**Ionisation energy and electron affinity computed for single layers**

For 9 single layers, the table gives the ionisation energy and electron affinity as calculated in GPAW 26.7.0 at the PBE+D3(BJ) level.

| crystal | ionisation energy (eV) | electron affinity (eV) |
|---|---|---|
| Re3Se4Cl | 6.3 | 5.170 |
| Sc2Sb2Te3S3 | 5.1 | 4.219 |
| In6Te2Se3S | 5.8 | 4.226 |
| Ta2S5 | 5.9 | 5.636 |
| Bi4Se3S3 | 6.1 | 5.124 |
| NbInP2Br2 | 5.8 | 5.376 |
| NaNbCl6 | 7.7 | 5.363 |
| NiI2 | 5.1 | 4.819 |
| MoTe2 | 4.8 | 3.650 |

Ta2S5 has the largest electron affinity in the table, 5.636 eV, and MoTe2 has the smallest electron affinity, 3.650 eV. There is a tendency for the ionisation energy to be higher when the electron affinity is larger. NbInP2Br2 and Bi4Se3S3 go against this tendency. NbInP2Br2 has the larger electron affinity (5.376 eV against 5.124 eV), yet its ionisation energy is lower: 5.8 eV against 6.1 eV. With an electron affinity of 5.376 eV for NbInP2Br2 and 5.363 eV for NaNbCl6, the two are close, yet their ionisation energies differ: 5.8 eV against 7.7 eV.